This table reports calculated mean nearest-neighbour distance, band gap and lattice parameter c for 8 crystals of space group P4/mmm that contain nitrogen. The calculations used PW91 in GPAW.

```
crystal  mean nearest-neighbour distance (Å)  band gap (eV)   c (Å)
Y2PN                                   2.660            0.0  5.3498
ScInN2                                 2.294            0.4  4.6435
YAlN2                                  2.290            0.4  4.5797
GaInN2                                 2.254            0.0  4.5083
InAlN2                                 2.222            1.1  4.4420
ScGaN2                                 2.202            0.0  4.4350
ScAlN2                                 2.161            0.8  4.3398
GaAlN2                                 2.094            0.9  4.1927
```

- The mean nearest-neighbour distance of Y2PN, 2.660 Å, is the largest mean nearest-neighbour distance in the set. At the other end lies GaAlN2, with 2.094 Å.
- Sorting by lattice parameter c and sorting by mean nearest-neighbour distance give identical sequences.
- The mean nearest-neighbour distance increases monotonically along ScAlN2 2.161 Å, ScGaN2 2.202 Å, ScInN2 2.294 Å, a series in which a single element is replaced by the next one down its group.

Calculated band gaps at the PW91 level are typically smaller than those measured.